### Crystals of space group I4/mmm, calculated maximum atomic spin moments

For 9 crystals of space group I4/mmm, the maximum atomic spin moments given below were calculated with HSE06, using the unnamed plane-wave code. The crystal structures were relaxed beforehand with PBEsol, a different method from the one used for these values. Values of the mean atomic mass were not calculated but follow from the composition stated in the formula.

| crystal | max. spin moment of an atom (μB) | mean atomic mass (u) |
|---|---|---|
| NiPt2 | 1.309 | 150 |
| CoNi8 | 2.167 | 59 |
| Sr2CoCu2S2O2 | 2.595 | 51 |
| Ba2CoCu2S2O2 | 2.602 | 62 |
| BaMn2P2 | 3.554 | 62 |
| BaMn2As2 | 3.940 | 79 |
| BaMn2Sb2 | 4.185 | 98 |
| Ba2MnCu2Se2O2 | 4.195 | 72 |
| K2MnF4 | 4.216 | 30 |

For these crystals, the mean atomic mass and the maximum atomic spin moment appear unrelated. Along BaMn2P2 3.554 μB, BaMn2As2 3.940 μB, BaMn2Sb2 4.185 μB, one element descends its group, and each step raises the maximum atomic spin moment.